Films that contain oxygen compared by electron affinity and maximum atomic spin moment

The rows hold 12 films that contain oxygen. Their electron affinity and maximum atomic spin moment are calculated values, obtained with r2SCAN in VASP. All crystal structures had been relaxed with PBEsol before these calculations.

| crystal | crystal structure | film | electron affinity (eV) | max. spin moment of an atom (μB) |
|---|---|---|---|---|
| TiNbO4(010) | Pnc2 | 9.3 Å | 4.549 | 0.0 |
| MoSnO4(110) | I4_1md | 4.7 Å | 3.849 | 0.0 |
| Ba2CuP2S2O6(001) | – | 13 Å, S at the surface | 6.426 | 0.6 |
| VO2(001) | P4_2/mnm | 4.2 Å | 4.975 | 0.9 |
| Ce2SO2(0001) | – | 12 Å, S at the surface | 5.680 | 0.9 |
| TiVO4(100) | P-42_1m | 9.1 Å | 5.532 | 1.5 |
| NiWO4(001) | P2/c | 4.9 Å | 5.326 | 1.7 |
| NiP2O6(11-20) | P-31m | 6.7 Å | 5.427 | 1.7 |
| CrO2(001) | P4_2/mnm | 7.2 Å | 6.307 | 2.8 |
| Ta2FeO6(100) | P4_2/mnm | 4.8 Å | 4.810 | 3.6 |
| MnWO4(001) | P2/c | 7.5 Å | 4.272 | 4.5 |
| Gd2O3(0001) | P-3m1 | 5.8 Å | 2.326 | 6.8 |

The electron affinity does not follow the maximum atomic spin moment in any clear way.